## Crystals of space group I4mm that contain rhodium: density and volume per atom

The table lists the calculated density and volume per atom of 9 crystals of space group I4mm that contain rhodium, obtained with PET-OMat-S in UPET. Unlike the other quantities, the mean atomic mass is taken from the formula rather than calculated.

```
crystal    density (g/cm³)  volume per atom (Å³)  mean atomic mass (u)
CoRhRu                11.3                  12.9                  87.6
LaRhGe3                7.5                  20.3                  91.9
LaRhSn3                7.8                  25.6                 119.6
LaRhSi3                6.0                  18.1                  65.2
LaInRh2Sb              8.6                  22.5                 116.3
NiCuRh                10.1                  12.4                  75.0
NaRhGe3                5.7                  19.9                  68.8
MgRhGe3                6.1                  18.7                  69.0
EuRhGe3                7.8                  20.1                  94.6
```

The largest volume per atom, 25.6 Å³, belongs to LaRhSn3, the smallest, 12.4 Å³, to NiCuRh. The volume per atom broadly follows the mean atomic mass: crystals whose mean atomic mass is higher mostly have a larger volume per atom. CoRhRu departs from this: its mean atomic mass is higher than that of NaRhGe3 (87.6 u against 68.8 u), yet its volume per atom is smaller (12.9 Å³ against 19.9 Å³).